## Minimum direct gap, effective hole mass and effective electron mass of crystals of three elements

Using SIESTA with PBE+D3, we obtained the minimum direct gap, effective hole mass and effective electron mass of 12 crystals of three elements, listed below. Before the calculations, the structures were relaxed using PBE+D3(BJ).

| crystal | minimum direct gap (eV) | hole mass (mₑ) | electron mass (mₑ) |
|---|---|---|---|
| Ga6SeS5 (Cm) | 1.37 | 0.358 | 0.2 |
| Hg3SeS2 (C2) | 0.93 | 1.393 | 0.5 |
| GaIn3S4 (Cm) | 0.90 | 0.285 | 0.2 |
| In2SeS (P3m1) | 0.57 | 0.192 | 0.1 |
| AlB5N6 (P-62m) | 3.74 | 0.920 | 1.0 |
| Ga3InSe4 (Cm) | 0.63 | 0.180 | 0.1 |
| MgSbSe3 (R-3) | 1.11 | 0.863 | 0.5 |
| Ga8Se7S (P3m1) | 0.90 | 0.237 | 0.1 |
| MgSn3O4 (Cm) | 1.32 | 1.611 | 0.4 |
| Ga3InS4 (P3m1) | 1.25 | 0.400 | 0.2 |
| PbGeO3 (Cmcm) | 1.83 | 1.241 | 0.6 |
| Ge2AsP (Cm) | 0.38 | 0.308 | 0.1 |

Crystals with a larger effective hole mass tend to have a larger effective electron mass as well. An exception appears for MgSn3O4 and AlB5N6, where MgSn3O4 has the larger effective hole mass (1.611 mₑ against 0.920 mₑ) but a smaller effective electron mass (0.4 mₑ against 1.0 mₑ). The effective hole mass ranges from 0.180 mₑ for Ga3InSe4 to 1.611 mₑ for MgSn3O4. For the 5 crystals that contain gallium, the effective hole mass averages 0.292 mₑ. The other crystals average 0.933 mₑ.